The following values of elastic constant C11 and Poisson's ratio were obtained by calculation for 12 crystals that contain titanium. All calculations used EAM as implemented in LAMMPS.

```
crystal	C11 (GPa)	Poisson's ratio
TiAlCu (P3m1)	148	0.34
TiAu (CsCl type)	134	0.43
Ti2NiCu (P4/nmm)	126	0.35
TiMo3 (R-3m)	350	0.29
TiAg3 (P6_3/mmc)	156	0.37
TiPtMo2 (P4_2/mmc)	348	0.33
Ti2CoCu (P4/nmm)	126	0.36
Ti3Mo2 (R-3m)	257	0.30
TiCu4Ag (F-43m)	158	0.32
TiMo8 (I4/mmm)	392	0.30
TiAg3 (Cu3Au type)	129	0.37
Ti2AlCu (P4/mmm)	117	0.36
```

A higher Poisson's ratio mostly goes together with a lower elastic constant C11 in this table. One departure from this concerns TiAu and Ti2AlCu. Although the Poisson's ratio of TiAu is higher, at 0.43 against 0.36, its elastic constant C11 is higher, at 134 GPa against 117 GPa. Of all entries, TiAu has the highest Poisson's ratio (0.43) and TiMo3 the lowest (0.29). Of the crystals listed, 4 contain molybdenum. Their mean Poisson's ratio is 0.30, while that of the others is 0.36.